**Maximum atomic spin moment and formation energy of crystals of space group P4/mmm**

We calculate the maximum atomic spin moment and formation energy of 12 crystals of space group P4/mmm. We use PBEsol and run the calculations in GPAW 26.7.0. The table below shows the results. The column of mean atomic mass needs no calculation. The formula determines it.

```
crystal    max. spin moment of an atom (μB)  mean atomic mass (u)  formation energy (eV/atom)
BaMnCu2                                3.62                 79.84                        0.36
MnHg3                                  3.71                164.18                        0.23
Fe3Co2Ni                               2.72                 57.35                        0.01
MnInNiCu                               3.45                 73.00                        0.01
Mn2Ni9Pt                               3.03                 69.43                       -0.06
MnGa2Fe                                2.26                 62.56                       -0.11
Mn6In2CN                               1.35                 58.53                       -0.11
Mn3Al5Ag2                              2.13                 51.55                       -0.16
MnZn4Ni3                               2.72                 61.57                       -0.17
Ti2MnFe                                0.61                 51.63                       -0.39
Sc2InCo                                0.78                 65.92                       -0.45
TiAlCo2                                0.39                 48.18                       -0.56
```

The maximum atomic spin moment and the formation energy tend to rise together. A larger maximum atomic spin moment usually goes with a higher formation energy. Mn6In2CN has a maximum atomic spin moment of 1.35 μB and a formation energy of -0.11 eV/atom. MnZn4Ni3 has a larger maximum atomic spin moment, 2.72 μB. Its formation energy, -0.17 eV/atom, is nonetheless lower. This pair goes against the trend. The formation energy of BaMnCu2 is 0.36 eV/atom. This is the highest value here. The lowest value belongs to TiAlCo2, at -0.56 eV/atom. Group the crystals. Those that contain manganese (9 of them) average -0.04 eV/atom in formation energy. The remaining ones average -0.33 eV/atom.